## The band gap and formation energy of crystals of space group Cm as calculated

Using VASP 6.6.1 with r2SCAN, the band gap and formation energy were calculated for 11 crystals of space group Cm, and the table below presents them side by side.

| crystal | band gap (eV) | formation energy (eV/atom) |
|---|---|---|
| Si3Ge2Sn3C4 | 0.000 | 0.5081 |
| Si4GePb2C5 | 0.000 | 0.4703 |
| CoNi2RhRu | 0.000 | 0.0939 |
| Bi3AsTe5Se | 0.740 | -0.2053 |
| VW3Si7Ge | 0.000 | -0.2777 |
| AlGa2In2P5 | 1.831 | -0.4873 |
| Cd6Te5Se | 1.015 | -0.5857 |
| TiCu4GeS6 | 0.298 | -0.6627 |
| ZnCd3Se2S2 | 1.409 | -0.7926 |
| YSc3AlN5 | 0.662 | -1.8950 |
| MgZr2ZnO6 | 3.222 | -3.0857 |

As a tendency, the crystals whose formation energy is higher show a smaller band gap, even if a few do not fit. AlGa2In2P5 and YSc3AlN5 run against this tendency. AlGa2In2P5 has the higher formation energy (-0.4873 eV/atom against -1.8950 eV/atom), while its band gap of 1.831 eV is larger than the 0.662 eV of YSc3AlN5. The 4 crystals that contain germanium have a mean band gap of 0.074 eV, compared with 1.268 eV for the remaining ones.